### Calculated Poisson's ratio and Debye temperature of crystals of space group Cm

Using SevenNet 0.13.0 at the SevenNet-0+D3(BJ) level, we obtain the Poisson's ratio and Debye temperature of 10 crystals of space group Cm, listed in the table. The mean atomic mass does not come from the calculations. It follows from the formula.

```
crystal      Poisson's ratio  elastic Debye temperature (K)  mean atomic mass (u)
Sb4Te5Se               0.374                         146.69                   120
Ga4GeSb2Te             0.361                         166.85                    90
AlIn6As6P              0.340                         212.16                    85
In2Cd3GeO8             0.401                         268.43                    55
TaNbGa2O8              0.349                         447.30                    45
MgZnGeO4               0.371                         362.70                    32
YSc4AlN6               0.277                         721.07                    32
Li3PSeS3               0.403                         196.27                    28
Mg2ZrTi3O10            0.330                         574.36                    28
MgZnSiO4               0.360                         438.00                    26
```

Sorting by Debye temperature, we find that the Poisson's ratio mostly falls as the Debye temperature rises. A comparison of In2Cd3GeO8 and Ga4GeSb2Te runs against this tendency. In2Cd3GeO8 has the higher Debye temperature of the two (268.43 K against 166.85 K), while its Poisson's ratio (0.401) is higher than that of Ga4GeSb2Te (0.361).

A further exception appears for MgZnGeO4 and AlIn6As6P. Although MgZnGeO4 has the higher Debye temperature, with 362.70 K against 212.16 K for AlIn6As6P, the calculation gives MgZnGeO4 a Poisson's ratio of 0.371, which is higher than the 0.340 of AlIn6As6P. Li3PSeS3 has the highest Poisson's ratio in the table (0.403), and YSc4AlN6 has the lowest Poisson's ratio (0.277).